The table below lists the degree of spin polarisation near the Fermi level, density of states near the Fermi level and maximum atomic spin moment of 8 crystals that contain vanadium, as calculated with r2SCAN in GPAW. The calculations start from structures that had already been relaxed at the PBEsol level.

```
crystal,degree of spin polarisation (%),DOS within 0.2 eV of the Fermi level (states/eV per atom),max. spin moment of an atom (μB)
VMnSbAs (P3m1),20.50,0.55,3.2
KVTl2F6 (Fm-3m),100.00,0.75,1.8
KNa2VF6 (Fm-3m),100.00,0.75,1.8
Rb2KVF6 (Fm-3m),100.00,0.76,1.8
KVAg2F6 (Fm-3m),92.46,0.81,1.6
VPd3 (Cu3Au type),67.83,0.81,1.6
Sr2TiVTe6 (P-3m1),44.86,0.83,1.8
VNiSi (half-Heusler),95.05,1.11,0.9
```

With 1.11 states/eV per atom, VNiSi shows the highest density of states near the Fermi level of the set, while VMnSbAs, with 0.55 states/eV per atom, shows the lowest. The maximum atomic spin moment and the density of states near the Fermi level tend to move in opposite directions: where the maximum atomic spin moment is larger, the density of states near the Fermi level is mostly lower. An exception is Sr2TiVTe6 compared with KVAg2F6: its maximum atomic spin moment is larger, 1.8 μB against 1.6 μB, yet its density of states near the Fermi level, 0.83 states/eV per atom, is higher than the 0.81 states/eV per atom of KVAg2F6. These results do not indicate whether every crystal listed can be prepared. Some of them have not been made and exist only in calculations.